This table gives calculated values of mean nearest-neighbour distance and minimum direct gap for 13 crystals that contain silicon. The calculations were done with LDA in GPAW 26.7.0. Bear in mind that these calculations cannot show whether every one of these crystals can be made. Some of them exist only on paper.

| crystal | structure | mean nearest-neighbour distance (Å) | minimum direct gap (eV) |
|---|---|---|---|
| SiGe3 | P6_3mc | 2.393 | 0.17 |
| Ca2Si | antifluorite | 3.037 | 0.42 |
| SiGe | Pmm2 | 2.369 | 0.49 |
| Y2Ni2SiTe | R3m | 2.558 | 0.73 |
| BaAlSiH | P3m1 | 2.128 | 1.20 |
| MgCdSi2P4 | I-4 | 2.307 | 1.31 |
| ZrSiO4 | Cmmm | 1.841 | 1.47 |
| WSiO5 | I4mm | 1.708 | 1.76 |
| Si2GeN4 | R3m | 1.839 | 2.60 |
| MgSiN2 | I-42d | 1.829 | 3.58 |
| Si3SnO8 | Cmmm | 1.801 | 3.69 |
| MgSiN2 | Pna2_1 | 1.817 | 4.78 |
| Li2SiO3 | Cmc2_1 | 1.719 | 5.60 |

In most cases, a crystal whose minimum direct gap is larger has a smaller mean nearest-neighbour distance. Compared with WSiO5, MgSiN2 (Pna2_1) has the larger minimum direct gap (4.78 eV against 1.76 eV), yet its mean nearest-neighbour distance of 1.817 Å is larger than the 1.708 Å of WSiO5. The largest mean nearest-neighbour distance in this table is that of Ca2Si, 3.037 Å, while the smallest is that of WSiO5, 1.708 Å.